The following table summarises calculated net spin moment per atom and density of states near the Fermi level for 8 crystals that contain titanium, obtained with vdW-DF-C09 in SIESTA 5.4.2. The crystal structures used here had been relaxed beforehand with PBE. Unlike the other columns, the mean atomic mass does not come from the calculations. It is fixed by the formula of each crystal.

<table>
<tr><th>crystal</th><th>structure</th><th>net moment per atom (μB)</th><th>DOS within 0.2 eV of the Fermi level (states/eV per atom)</th><th>mean atomic mass (u)</th></tr>
<tr><td>TiFeO3</td><td>R-3</td><td>0.80</td><td>0.451</td><td>30</td></tr>
<tr><td>ZrTi2PbO6</td><td>R32</td><td>0.15</td><td>0.538</td><td>49</td></tr>
<tr><td>TiTaO4</td><td>Cmmm</td><td>0.11</td><td>0.533</td><td>49</td></tr>
<tr><td>LuScTi2O6</td><td>P-3m1</td><td>0.11</td><td>0.454</td><td>41</td></tr>
<tr><td>TiRu2BiO6</td><td>R3</td><td>0.10</td><td>0.555</td><td>55</td></tr>
<tr><td>TiFe2BiO6</td><td>R3</td><td>0.02</td><td>0.809</td><td>46</td></tr>
<tr><td>Ti3Ag</td><td>Cu3Au type</td><td>0.00</td><td>1.838</td><td>63</td></tr>
<tr><td>Ti2NbPbO6</td><td>R32</td><td>0.00</td><td>0.600</td><td>49</td></tr>
</table>

Comparing TiFeO3 with LuScTi2O6 is instructive here: their density of states near the Fermi level differs only slightly, 0.451 states/eV per atom against 0.454 states/eV per atom, while their net spin moment per atom is clearly different, 0.80 μB against 0.11 μB. On the whole, the net spin moment per atom runs against the density of states near the Fermi level, with crystals of higher density of states near the Fermi level mostly showing a smaller net spin moment per atom. A counterexample is provided by ZrTi2PbO6, whose density of states near the Fermi level of 0.538 states/eV per atom is higher than the 0.454 states/eV per atom of LuScTi2O6, while its net spin moment per atom of 0.15 μB is larger than that of LuScTi2O6, which is 0.11 μB.